Here are 18 crystals that contain hafnium. The columns show band gaps. These are calculated values. The method is optB88-vdW, and the program is CP2K. These calculations used fixed structures. They had been relaxed earlier with r2SCAN+D3(BJ). One column is not computed: the mean atomic mass. It is taken from the formula.

```
crystal       structure  mean atomic mass (u)  band gap (eV)
HfS2          CdI2 type                  80.9           1.12
HfSnS4            P-3m1                  70.9           1.08
Zr2HfS6           P-3m1                  61.5           0.90
HfSn2SeS5          P3m1                  72.8           0.73
ZrHf2Se4S2           Cm                  92.0           0.68
ZrHf2SeS5          P3m1                  76.4           0.60
ZrHf2Se5S            Cm                  97.2           0.57
ZrHf2Te2S4         C2/m                  92.4           0.39
HfPtSe3S           P3m1                 107.1           0.35
ZrHf2TiSe8           P2                  94.0           0.17
ZrHf2TeSe4S          Cm                 102.6           0.16
HfTe2         CdI2 type                 144.6           0.00
HfWSe2S2             Pm                  97.4           0.00
ZrHf2Te3Se2S         Cm                 113.4           0.00
Hf4Te5S3             Cm                 120.7           0.00
ZrHf2Te5S            Cm                 124.3           0.00
ZrHf2Te2Se4        P3m1                 113.3           0.00
ZrHf2Te4SeS          Cm                 118.8           0.00
```

There is an inverse trend here. Where the band gap is larger, the mean atomic mass is mostly lower. Not every pair fits. HfS2 has the larger band gap, 1.12 eV compared with 0.90 eV for Zr2HfS6. Its mean atomic mass, 80.9 u, is higher than the 61.5 u of Zr2HfS6. HfPtSe3S and HfWSe2S2 likewise go against the tendency. The band gap of HfPtSe3S is 0.35 eV, and that of HfWSe2S2 is 0.00 eV. The larger band gap belongs to HfPtSe3S. Even so, HfPtSe3S has the higher mean atomic mass. Its value is 107.1 u, compared with 97.4 u for HfWSe2S2. Split the table into two groups. The 8 crystals that contain tellurium have a mean band gap of 0.07 eV. The rest average 0.62 eV.